## Table of crystals of space group I-42d with elastic constant C13, mean nearest-neighbour distance and elastic constant C33

We calculate elastic constant C13, mean nearest-neighbour distance and elastic constant C33 for 11 crystals of space group I-42d with PET-OMAD-S, running UPET, and list the results below.

```
crystal  C13 (GPa)  mean nearest-neighbour distance (Å)  C33 (GPa)
NaInS2        28.8                                2.539         24
LiAlTe2       26.5                                2.651         39
GaInSb2       34.9                                2.695         63
ZnSnSb2       35.3                                2.672         64
MgGeAs2       43.4                                2.482         68
ZnBi2S4       44.6                                2.461         74
Ga2BiP        42.8                                2.460         79
In2AsP        47.3                                2.571         84
ZnBeS2        62.4                                2.157        121
CdCN2         63.6                                1.468        150
GaInN2       124.2                                2.007        201
```

Among these crystals, GaInSb2 shows the largest mean nearest-neighbour distance (2.695 Å), while CdCN2 shows the smallest (1.468 Å). The table shows the elastic constant C33 mostly running against the mean nearest-neighbour distance: larger mean nearest-neighbour distance, lower elastic constant C33. Not every pair follows the pattern. For ZnSnSb2 and NaInS2, the mean nearest-neighbour distances are 2.672 Å and 2.539 Å, so ZnSnSb2 has the larger mean nearest-neighbour distance, yet the elastic constants C33 are 64 GPa and 24 GPa, and the elastic constant C33 of ZnSnSb2 is the higher one.